Sheets that contain sulfur: band gap, electron affinity and ionisation energy

For this part of the report we calculated the band gap, electron affinity and ionisation energy of 7 sheets that contain sulfur using HSE06@PBE in GPAW, and the results are collected in the table. Before these calculations, the crystal structures had been relaxed with PBEsol.

```
crystal     band gap (eV)  electron affinity (eV)  ionisation energy (eV)
Bi4Te3S3              0.8                   4.823                     5.7
Zr3HfSe6S2            1.3                   4.801                     6.1
ZrHf2Se2S4            1.6                   4.721                     6.3
Hf3Se5S               1.7                   5.174                     6.9
Hf4SeS7               1.9                   4.789                     6.7
BeAl2S4               2.8                   2.994                     5.8
Na2SnH6S6             3.8                   2.620                     6.5
```

The largest band gap we found belongs to Na2SnH6S6, at 3.8 eV. The smallest belongs to Bi4Te3S3, at 0.8 eV. Most of the time, the crystals whose band gap is larger are the ones whose electron affinity is smaller.

This does not hold for Hf3Se5S and Zr3HfSe6S2, though: the band gap of Hf3Se5S is larger (1.7 eV compared with 1.3 eV), yet its electron affinity is larger than that of Zr3HfSe6S2 (5.174 eV compared with 4.801 eV). We split the table into the 4 crystals that contain selenium and the others. The mean band gap is 1.6 eV for the first group and 2.5 eV for the second.